The minimum optical phonon frequency, Poisson's ratio, effective electron mass and bulk modulus of crystals with the Heusler structure compared

The minimum optical phonon frequency, Poisson's ratio, effective electron mass and bulk modulus of 8 crystals with the Heusler structure were calculated with PBEsol in Quantum ESPRESSO, and the results are collected in the following table.

| crystal | min. optical phonon at Γ (cm⁻¹) | Poisson's ratio | electron mass (mₑ) | bulk modulus (GPa) |
|---|---|---|---|---|
| Cs2HgS | 46 | 0.30 | 0.295 | 18.26 |
| Cs2IBr | 54 | 0.29 | 0.284 | 13.97 |
| Cs2HgSe | 38 | 0.28 | 0.282 | 16.43 |
| Cs2BrCl | 59 | 0.27 | 0.315 | 16.94 |
| Ba2AuP | 65 | 0.26 | 0.124 | 43.80 |
| Sr2AuP | 74 | 0.25 | 0.132 | 50.85 |
| NaLi2P | 192 | 0.20 | 0.309 | 40.18 |
| NaLi2As | 156 | 0.20 | 0.290 | 35.61 |

If we split the table, the 4 crystals that contain caesium come to a mean Poisson's ratio of 0.29, and the remaining ones to 0.23. If we order the crystals by minimum optical phonon frequency, the Poisson's ratio mostly decreases along the list, so a higher minimum optical phonon frequency tends to come with a lower Poisson's ratio. Cs2HgS and Cs2HgSe go against this tendency. Cs2HgS has the higher minimum optical phonon frequency (46 cm⁻¹ against 38 cm⁻¹), yet its Poisson's ratio is higher: 0.30 against 0.28.